Work function, density of states near the Fermi level and maximum atomic spin moment of films that contain zirconium

I ran PBEsol calculations in the unnamed plane-wave code for 6 films that contain zirconium, and the table collects the resulting work function, density of states near the Fermi level and maximum atomic spin moment.

```
crystal              crystal structure                     film  work function (eV)  DOS within 0.2 eV of the Fermi level (states/eV per atom)  max. spin moment of an atom (μB)
Zr3FeCo2B3C3(100)                    –  10 Å, Fe at the surface                4.28                                                       0.55                             1.952
ZrTiCo(001)                          –  10 Å, Zr at the surface                4.04                                                       1.11                             0.852
ZrCoH3(100)                       Cmcm                    3.5 Å                3.67                                                       0.42                             0.895
Zr2Ti3V10C10(11-20)                  –   7 Å, Zr at the surface                3.44                                                       0.68                             0.371
ZrTi3CrN5(110)                    I4mm                    6.4 Å                2.96                                                       0.36                             2.291
Zr4CrN5(010)                      Immm                    4.5 Å                2.73                                                       0.43                             2.016
```

Crystals with a higher density of states near the Fermi level tend to have a smaller maximum atomic spin moment, though this is a tendency rather than a strict rule. Zr3FeCo2B3C3(100) and ZrCoH3(100) are a case where the trend breaks. Although Zr3FeCo2B3C3(100) has the higher density of states near the Fermi level, at 0.55 states/eV per atom versus 0.42 states/eV per atom, its maximum atomic spin moment is larger, at 1.952 μB versus 0.895 μB. Among the crystals, 3 contain titanium. Their average density of states near the Fermi level is 0.72 states/eV per atom, against 0.47 states/eV per atom for the rest of the table.